For 16 crystals of space group Cm, the mean nearest-neighbour distance, density of states near the Fermi level and formation energy were calculated with LDA, using VASP. The results are given in the following table.

| crystal | mean nearest-neighbour distance (Å) | DOS within 0.2 eV of the Fermi level (states/eV per atom) | formation energy (eV/atom) |
|---|---|---|---|
| Ca2Sn2Te3Se3 | 2.8004 | 0.20 | −0.76 |
| NiCuRh2 | 2.5241 | 1.46 | 0.08 |
| ZrHf2TiN4 | 2.1820 | 0.36 | −2.18 |
| Pt2TeSeS2 | 2.4539 | 0.24 | −0.45 |
| Co2NiCu | 2.3938 | 1.19 | 0.11 |
| TaSiGe | 2.6737 | 0.26 | −0.36 |
| Al2B3P3N2 | 1.7645 | 0.12 | −0.52 |
| Fe2NiPdPt2 | 2.5891 | 0.98 | −0.09 |
| HfW3Si5 | 2.5469 | 0.38 | −0.31 |
| Fe2NiCu | 2.4178 | 0.95 | 0.10 |
| TiW3Si5 | 2.5256 | 0.39 | −0.36 |
| VWN | 1.9898 | 0.74 | −0.84 |
| TiWN | 2.0529 | 0.37 | −1.17 |
| ZrW3Si5 | 2.5509 | 0.40 | −0.30 |
| Ru5Mo | 2.6238 | 0.83 | −0.02 |
| NiCuRu2 | 2.4893 | 1.07 | 0.22 |

The highest density of states near the Fermi level in the table is that of NiCuRh2, at 1.46 states/eV per atom, and the lowest is that of Al2B3P3N2, at 0.12 states/eV per atom. In general, the density of states near the Fermi level is higher where the formation energy is higher. One departure from this concerns TaSiGe and VWN. Although the formation energy of TaSiGe is higher, at −0.36 eV/atom against −0.84 eV/atom, its density of states near the Fermi level is lower, at 0.26 states/eV per atom against 0.74 states/eV per atom.